Using VASP 6.6.1 with r2SCAN+rVV10, we computed maximum atomic spin moments for 10 crystals of three elements. The values follow. The geometries come from an earlier PBE+D3(BJ) relaxation. The mean atomic mass is taken from the formula rather than computed.

| crystal | structure | mean atomic mass (u) | max. spin moment of an atom (μB) |
|---|---|---|---|
| MnC2O6 | P2_1/c | 19 | 3.033 |
| LiTi3O6 | P-3m1 | 25 | 0.442 |
| VClO | Pmmn | 34 | 1.869 |
| NiPS3 | C2/m | 37 | 1.364 |
| Ti3ReS8 | P-6m2 | 49 | 0.393 |
| VGeSe4 | P-3m1 | 73 | 1.393 |
| VMoSe4 | P-6m2 | 77 | 1.091 |
| Fe4Te3S | I4mm | 80 | 2.502 |
| TiPtTe4 | P2/m | 126 | 0.241 |
| MnBi2Te4 | R-3m | 140 | 4.343 |

Across these crystals, the mean atomic mass says little about the maximum atomic spin moment. Values of maximum atomic spin moment run from 0.241 μB (TiPtTe4) up to 4.343 μB (MnBi2Te4).